Net spin moments per atom of crystals that contain barium

Here we consider 10 crystals that contain barium and report their net spin moments per atom, which were calculated at the PBE level with Quantum ESPRESSO. The crystal structures entering these calculations had been relaxed with PBEsol in a prior step. The column for mean atomic mass is derived from the chemical formula rather than from the calculations.

| crystal | mean atomic mass (u) | net moment per atom (μB) |
|---|---|---|
| BaCrSb2 (I4/mmm) | 108 | 0.0 |
| Ba2Sr2RhIrO8 (Amm2) | 62 | 0.1 |
| Ba2VSbO6 (Fm-3m) | 54 | 0.2 |
| Ba3LiRuO6 (R-3c) | 56 | 0.3 |
| Ba2CoWO6 (Fm-3m) | 61 | 0.3 |
| BaRu2PbO6 (P4_2/mcm) | 64 | 0.3 |
| BaRu2PbO6 (I-42m) | 64 | 0.3 |
| Ba2TaFeO6 (P4/mmm) | 61 | 0.4 |
| BaLaFe2O6 (Fm-3m) | 48 | 0.7 |
| BaCoSeO (Cmcm) | 73 | 0.7 |

For these crystals, the net spin moment per atom and the mean atomic mass appear to vary independently of one another.